The table lists electron affinity and band gap for 13 films with (001) faces. All values were calculated at the LDA level with VASP 6.6.1. Crystal structures were relaxed with PBE before these calculations.

| crystal | crystal structure | film | electron affinity (eV) | band gap (eV) |
|---|---|---|---|---|
| MgGeO3(001) | C2/m | 17.8 Å | 5.0 | 2.350 |
| ZrO2(001) | P2_1/c | 5.3 Å | 3.6 | 3.799 |
| ScTaO4(001) | P2/c | 10.3 Å | 3.9 | 3.179 |
| TiO2(001) | C2/m | 19.0 Å | 4.9 | 2.371 |
| Sn(001) | diamond | 10.0 Å, H-capped | 4.6 | 0.393 |
| SiO2(001) | P4_12_12 | 8.8 Å | 4.9 | 3.468 |
| Sc4InN5(001) | I4/m | 4.5 Å | 2.9 | 1.367 |
| Ge(001) | diamond | 4.3 Å, H-capped | 3.8 | 1.846 |
| HfO2(001) | Pbca | 5.1 Å | 4.6 | 3.002 |
| BaO2(001) | I4/mmm | 6.9 Å | 2.4 | 2.363 |
| AgCl(001) | rock salt | 14.0 Å | 5.1 | 0.757 |
| ZrHfO4(001) | P2_1/c | 5.4 Å | 3.7 | 3.378 |
| SiGe2Sn(001) | C2/m | 7.1 Å, H-capped | 3.9 | 0.890 |

The values of band gap give no clear indication of electron affinity here. Electron affinity ranges from 2.4 eV for BaO2(001) to 5.1 eV for AgCl(001).